### Values of formation energy, volume per atom and minimum direct gap in crystals that contain cadmium

Calculations with PBEsol, run in the unnamed plane-wave code, provide the formation energy, volume per atom and minimum direct gap of the 8 crystals that contain cadmium below.

```
crystal           formation energy (eV/atom)  volume per atom (Å³)  minimum direct gap (eV)
Nb2ZnCdO7 (Imma)                     -2.1104                 12.24                    2.038
Zn3CdO4 (Pm)                         -1.3318                 12.74                    0.273
Zn3CdS4 (P3m1)                       -0.7612                 20.49                    1.524
Cd6TeS5 (C2)                         -0.5846                 26.08                    0.780
MgCdSe2 (P3m1)                       -0.8900                 27.15                    1.299
Cd10Se9S (Cm)                        -0.5716                 27.76                    0.501
Cd2TeSe (R3m)                        -0.4576                 31.07                    0.151
MgCdTe2 (P3m1)                       -0.6009                 33.78                    1.289
```

Crystals with a higher formation energy tend to have a larger volume per atom as well, though not in every case. Cd10Se9S runs against this trend. Its formation energy is higher than that of MgCdTe2 (-0.5716 eV/atom against -0.6009 eV/atom), yet its volume per atom is smaller (27.76 Å³ against 33.78 Å³).